Computed volume per atom and band gap, crystals that contain zinc

The table lists volume per atom and band gap for 13 crystals that contain zinc, calculated with PBEsol+D3 in GPAW. Only the mean atomic mass is not computed here. It is derived from the formula.

```
crystal,volume per atom (Å³),mean atomic mass (u),band gap (eV)
ZnCl2 (Pnnm),19.568,45,3.215
Mg3ZnS4 (P-43m),21.202,33,2.951
Mg3ZnSe2S2 (Cmm2),22.767,45,2.385
MgZn2S3 (P3m1),19.789,42,2.325
MgZn2Se3 (P3m1),22.882,65,1.549
ZnSe (wurtzite),21.698,72,1.423
Zn3Te2Se (I-4m2),25.200,88,1.149
Zn3Al3SbAs2Se3 (Cm),23.029,65,0.981
ZnCdTe2 (P3m1),29.863,108,0.842
ZnCdSe2 (P-4m2),24.283,84,0.822
ZnBeSi2As4 (I-42m),19.608,54,0.475
Zn2GeSnAs4 (I-4),23.096,78,0.175
ZnBeSn2As4 (I-42m),22.904,76,0.174
```

Of all entries, ZnCl2 has the largest band gap at 3.215 eV, while ZnBeSn2As4 has the smallest at 0.174 eV. The mean atomic mass tends to fall as the band gap rises, with some exceptions. Not every pair follows this. For Zn3Te2Se the band gap is 1.149 eV, for ZnBeSi2As4 it is 0.475 eV, yet the mean atomic mass of Zn3Te2Se, at 88 u, is higher than the 54 u of ZnBeSi2As4.